**Computed maximum atomic spin moment and outward shift of the neighbours for zirconium vacancies**

Listed here are maximum atomic spin moment and outward shift of the neighbours for 8 zirconium vacancies. The values were obtained from calculations with PBE in VASP 6.6.1.

| crystal | crystal structure | defect | max. spin moment of an atom (μB) | mean outward shift of neighbours (Å) |
|---|---|---|---|---|
| Li2ZrTeO6 | R3 | Zr vacancy, cell of 39 atoms | 0.50 | 0.09 |
| Ba2ZrSnO6 | P4/mmm | Zr vacancy, cell of 39 atoms | 0.38 | 0.13 |
| ZrSiO4 | I4_1/a | Zr vacancy, cell of 23 atoms | 0.47 | 0.14 |
| Mg2Zr3O8 | P6_3mc | Zr vacancy, cell of 25 atoms | 0.69 | 0.20 |
| Zr3HfO8 | I-42m | Zr vacancy (site 1 of 2), cell of 23 atoms | 0.51 | 0.20 |
| ZrHfO4 | Cmmm | Zr vacancy, cell of 23 atoms | 0.61 | 0.22 |
| ZrO2 | rutile | Zr vacancy, cell of 23 atoms | 0.61 | 0.24 |
| ZrCd2O4 | spinel | Zr vacancy, cell of 27 atoms | 0.64 | 0.34 |

In general, the maximum atomic spin moment is larger where the outward shift of the neighbours is larger. One exception is given by the Zr vacancy in ZrO2 and the Zr vacancy in Mg2Zr3O8, with values of outward shift of the neighbours of 0.24 Å and 0.20 Å and values of maximum atomic spin moment of 0.61 μB and 0.69 μB. Here the crystal with the larger outward shift of the neighbours, the Zr vacancy in ZrO2, has the smaller maximum atomic spin moment. The Zr vacancy in Mg2Zr3O8 shows the largest maximum atomic spin moment of the table and the Zr vacancy in Ba2ZrSnO6 the smallest.